Calculated values of the shear modulus, volume per atom and density are reported here for 14 crystals that contain tellurium. All calculations were carried out in MACE at the MACE-MPA-0 level.

| crystal | shear modulus (GPa) | volume per atom (Å³) | density (g/cm³) |
|---|---|---|---|
| OsTeSe (Pmn2_1) | 75.8 | 21.13 | 10.39 |
| CoCuTe4 (P2_1/c) | 39.0 | 22.53 | 7.77 |
| ZnCoTe2 (P4/mmm) | 28.4 | 21.09 | 7.47 |
| ZnSnPb2Te4 (P2/m) | 14.0 | 31.75 | 7.25 |
| GaIn2Te3 (Immm) | 17.8 | 29.31 | 6.44 |
| Cd2Pb2Te2SeS (Pm) | 8.4 | 32.89 | 6.35 |
| Ge3Sn2Te5 (C2/m) | 25.5 | 29.21 | 6.22 |
| ZnCdHgTe3 (Imm2) | 14.8 | 34.42 | 6.12 |
| Ge4Te3Se (P4/mmm) | 31.4 | 25.97 | 6.01 |
| Sn4Te2SeS (P2/m) | 20.3 | 29.47 | 5.92 |
| MgCd3HgTe5 (Imm2) | 12.4 | 36.47 | 5.47 |
| CdSiTeC (P3m1) | 12.4 | 22.34 | 5.21 |
| LiMn2InTe4 (I-42m) | 10.6 | 33.15 | 4.65 |
| Na2LiTlTe3 (P4/mmm) | 8.2 | 34.98 | 4.34 |

A tendency is seen for the density to rise with the shear modulus: a higher shear modulus mostly goes with a higher density. An exception is found in Ge4Te3Se and ZnSnPb2Te4: the shear modulus of Ge4Te3Se is higher (31.4 GPa against 14.0 GPa), yet its density is lower (6.01 g/cm³ against 7.25 g/cm³).